Crystals that contain aluminium: band gap, density, formation energy and mean nearest-neighbour distance

This table covers 11 crystals that contain aluminium. It gives their band gap, density, formation energy and mean nearest-neighbour distance, calculated with WC. The program was SIESTA.

```
crystal            band gap (eV)  density (g/cm³)  formation energy (eV/atom)  mean nearest-neighbour distance (Å)
Al2GaSb2N (P3m1)            0.00            4.662                     -0.0034                               2.3223
AlSb6As3P4 (R3m)            0.00            4.403                      0.1503                               2.6009
AlNiCu2Ag (Pm)              0.00            8.102                      0.0930                               2.5499
Al2GaSbP2 (P3m1)            0.00            3.630                     -0.3151                               2.4233
ScAlN2 (C2/m)               0.69            4.182                     -1.8474                               2.1030
Al2GaAs2N (P3m1)            0.00            4.248                     -0.3811                               2.2127
GaAlAs2 (Pmc2_1)            0.97            4.403                     -0.3896                               2.4671
Al2Ni2Cu3Ag3 (Pm)           0.00            8.319                      0.0962                               2.5492
GaAlP2 (Cm)                 1.47            3.196                     -0.4987                               2.3725
AlGa7Ag4 (Amm2)             0.00            6.813                      0.0277                               2.6417
AlGa3O6 (R3)                3.06            5.773                     -2.2349                               1.9155
```

The mean nearest-neighbour distance is largest for AlGa7Ag4, 2.6417 Å, and smallest for AlGa3O6, 1.9155 Å. There is a positive tendency. Where the formation energy is higher, the mean nearest-neighbour distance is mostly larger too. Not every pair fits. For Al2GaSb2N the formation energy is -0.0034 eV/atom and the mean nearest-neighbour distance is 2.3223 Å. For GaAlAs2 they are -0.3896 eV/atom and 2.4671 Å. The mean nearest-neighbour distance of Al2GaSb2N is smaller, although its formation energy is higher.

Band gaps calculated with WC are usually smaller than measured ones. Some of these crystals exist only as calculations. Whether all of them can be made is not shown here.